Using Quantum ESPRESSO with TPSS, the minimum direct gaps of 7 crystals that contain magnesium were calculated, and they are listed in the following table. The crystal structures had been relaxed with PBE before these calculations. The mean atomic mass in the table is not a calculated result but follows directly from the formula.

| crystal | structure | minimum direct gap (eV) | mean atomic mass (u) |
|---|---|---|---|
| MgSiN2 | P3m1 | 1.674 | 20 |
| Ca2MgF6 | P-3m1 | 7.323 | 24 |
| MgZnF4 | Cmmm | 5.340 | 28 |
| MgZn2O3 | P3m1 | 1.310 | 34 |
| MgZn3O4 | Cm | 1.406 | 36 |
| MgZnCl4 | Cmmm | 3.649 | 39 |
| MgZnBr4 | Cmmm | 2.466 | 68 |

No clear connection between the mean atomic mass and the minimum direct gap can be seen in this table. Among these crystals, the minimum direct gap is largest for Ca2MgF6 (7.323 eV) and smallest for MgZn2O3 (1.310 eV). The series MgZnF4 5.340 eV, MgZnCl4 3.649 eV, MgZnBr4 2.466 eV differs in only one element, taken further down the same group each time, and the minimum direct gap decreases throughout.